All entries in the table come from PBEsol calculations in VASP 6.6.1 and give the gap between filled and empty levels, substitution energy and distance to the site's neighbours of 9 phosphorus-doped crystals that contain arsenic.

| crystal | crystal structure | defect | gap between filled and empty levels (eV) | substitution energy (eV) | mean distance to neighbours (Å) |
|---|---|---|---|---|---|
| LiBeAs | P4/nmm | P-doped, cell of 24 atoms | 0.924 | -0.28 | 2.2301 |
| AlGa2SbAs2 | Pmn2_1 | P-doped, cell of 24 atoms | 0.420 | -0.57 | 2.4055 |
| Al3CuAs2Se2 | P-4m2 | P-doped, cell of 32 atoms | 0.977 | -0.28 | 2.3801 |
| Ag3AsS3 | R3c | P-doped, cell of 28 atoms | 0.869 | -0.04 | 2.1570 |
| As4Te3S3 | – | P-doped, sheet, cell of 20 atoms | 0.000 | 0.59 | 2.6916 |
| InAs | zinc blende | P-doped, cell of 32 atoms | 0.000 | 0.02 | 2.5671 |
| MgSiAs2 | I-42d | P-doped, cell of 32 atoms | 1.046 | -0.23 | 2.4117 |
| GaIn2Sb2As | Pmn2_1 | P-doped, cell of 24 atoms | 0.000 | 0.03 | 2.5417 |
| Ca4In4SbAs3 | R3m | P-doped, cell of 48 atoms | 0.000 | -0.30 | 2.9342 |

The distance to the site's neighbours of P-doped AlGa2SbAs2 (2.4055 Å) is close to that of P-doped MgSiAs2 (2.4117 Å), yet their gap between filled and empty levels values differ clearly (0.420 eV and 1.046 eV). Across the table, a larger distance to the site's neighbours generally occurs with a smaller gap between filled and empty levels.

Exceptions exist. One is P-doped MgSiAs2, whose distance to the site's neighbours of 2.4117 Å is larger than the 2.1570 Å of P-doped Ag3AsS3, while its gap between filled and empty levels of 1.046 eV is larger than the 0.869 eV of P-doped Ag3AsS3. A mean gap between filled and empty levels of 0.000 eV holds for the 3 crystals that contain indium, compared with 0.706 eV for the remaining ones. Defect energies are for neutral defects, with atoms exchanged with the pure elements.